## Computed volumes per atom of selected crystals of space group P2/m

We calculated the volumes per atom of 11 crystals of space group P2/m with PBEsol, using VASP. The results are collected in the table. Unlike the other columns, the mean atomic mass is taken from the formula, not from the calculations.

```
crystal       volume per atom (Å³)  mean atomic mass (u)
NaMgHI2                      25.61                    60
HgSnPb2S4                    23.76                   108
Ag3RhSn4                     21.37                   113
In2Au3Pd2Sn3                 20.62                   139
ZrNb3                        18.45                    92
NiPdIrRuSi8                  14.70                    57
Al6CoCu4Ir                   13.53                    56
AlCd2AgO4                    11.89                    53
CrNiPd2O4                    10.69                    48
Li2CoGeO4                     8.80                    26
CrNiB8                        7.23                    20
```

Of the crystals in the table, NaMgHI2 has the largest volume per atom (25.61 Å³) and CrNiB8 the smallest (7.23 Å³). In most cases, the crystals with a larger volume per atom are also those with a higher mean atomic mass.

Compare NaMgHI2 with In2Au3Pd2Sn3. The volume per atom of NaMgHI2 is larger (25.61 Å³ against 20.62 Å³), while its mean atomic mass is lower (60 u against 139 u), contrary to the tendency. If we separate the 3 crystals that contain tin from the rest, their mean volume per atom is 21.92 Å³, against 13.86 Å³ for the rest.